Calculated density of states near the Fermi level, surface energy and work function for films that contain aluminium

This table covers 11 films that contain aluminium. It shows density of states near the Fermi level, surface energy and work function. These were computed with PBE, using Quantum ESPRESSO.

```
crystal         crystal structure    film  DOS within 0.2 eV of the Fermi level (states/eV per atom)  surface energy (J/m²)  work function (eV)
AlRu(110)               CsCl type  12.7 Å                                                        0.9                   2.27               4.701
AlCu(11-20)                  R-3m   8.3 Å                                                        0.4                   1.13               4.477
Al3In(100)                 I4/mmm   6.3 Å                                                        0.5                   0.62               4.335
Mn2AlSb(100)                 P2_1  14.8 Å                                                        0.7                   0.81               4.296
Al2CuAg(11-20)                R3m   7.2 Å                                                        0.3                   0.98               4.275
AlNiCu(010)                    Cm   8.2 Å                                                        0.6                   1.67               4.257
Al3Ni2(0001)                P-3m1  19.7 Å                                                        0.3                   1.68               4.245
Al4CuRu(100)               P4/nmm   8.3 Å                                                        0.4                   1.25               4.146
Al3Co2Ag2(010)                 Cm   5.7 Å                                                        1.0                   1.59               4.106
Al5Cd(001)                   P2/m   7.2 Å                                                        0.5                   0.78               4.043
Ba3Al2Si2(010)               Immm   7.7 Å                                                        0.7                   0.73               3.121
```

The work function ranges from 3.121 eV for Ba3Al2Si2(010) to 4.701 eV for AlRu(110). There is no clear link between surface energy and work function in these data.